### Band gap, electron affinity and ionisation energy of sheets that contain selenium

The table below lists the band gap, electron affinity and ionisation energy of 10 sheets that contain selenium. I calculated all values with r2SCAN in VASP 6.6.1. All calculations start from structures relaxed with another method, PBE+D3(BJ).

```
crystal                      form  band gap (eV)  electron affinity (eV)  ionisation energy (eV)
WSe2                     4 layers           1.14                   3.848                     5.0
As2Se3                   3 layers           1.26                   3.994                     5.3
Sb2Se3               single layer           1.05                   4.287                     5.3
MoSe2        parallel, Se over Se           1.52                   3.950                     5.5
Hf2TiSe6                 2 layers           0.15                   5.391                     5.5
GaSe                     3 layers           1.70                   3.877                     5.6
Bi2Te2Se             single layer           1.20                   4.375                     5.6
HfSe2                    5 layers           0.67                   5.099                     5.8
ZrSe2                    3 layers           0.53                   5.296                     5.8
InSe      turned 180°, Se over Se           1.61                   4.409                     6.0
```

Crystals with a larger electron affinity mostly have a smaller band gap. Not every pair fits. The band gap of InSe is larger than that of WSe2 (1.61 eV against 1.14 eV), although the electron affinity of InSe is larger (4.409 eV against 3.848 eV).